**Table of Fermi velocity, density of states near the Fermi level and volume per atom for crystals of space group C2/m**

This report covers 10 crystals of space group C2/m. Their Fermi velocity, density of states near the Fermi level and volume per atom were obtained from PBE calculations carried out with GPAW 26.7.0.

| crystal | mean Fermi velocity (×10⁵ m/s) | DOS within 0.2 eV of the Fermi level (states/eV per atom) | volume per atom (Å³) |
|---|---|---|---|
| FeNi | 3.080 | 0.85 | 11.4 |
| FeAu3 | 3.881 | 0.73 | 16.9 |
| Al3Ag | 11.152 | 0.35 | 16.9 |
| MgZn | 11.051 | 0.32 | 18.2 |
| Al3Ga | 12.489 | 0.41 | 17.0 |
| AlNi | 4.888 | 0.39 | 12.3 |
| GaAuTe2 | 7.973 | 0.52 | 24.9 |
| FeCo2Ni | 2.700 | 1.06 | 11.2 |
| InCuTe2 | 5.728 | 0.66 | 25.2 |
| AlRh | 5.019 | 0.51 | 14.1 |

A lower density of states near the Fermi level is usually found in the crystals with a higher Fermi velocity, although not in every case. Compare GaAuTe2 with AlNi. Although GaAuTe2 has a higher Fermi velocity (7.973 ×10⁵ m/s versus 4.888 ×10⁵ m/s), its density of states near the Fermi level is higher (0.52 states/eV per atom versus 0.39 states/eV per atom). Sorted from the highest density of states near the Fermi level to the lowest density of states near the Fermi level, the list starts with FeCo2Ni at 1.06 states/eV per atom and ends with MgZn at 0.32 states/eV per atom. The 3 crystals that contain iron have a mean density of states near the Fermi level of 0.88 states/eV per atom, the others one of 0.45 states/eV per atom.

PBE usually gives volumes slightly larger than measured, and so densities that are slightly too low.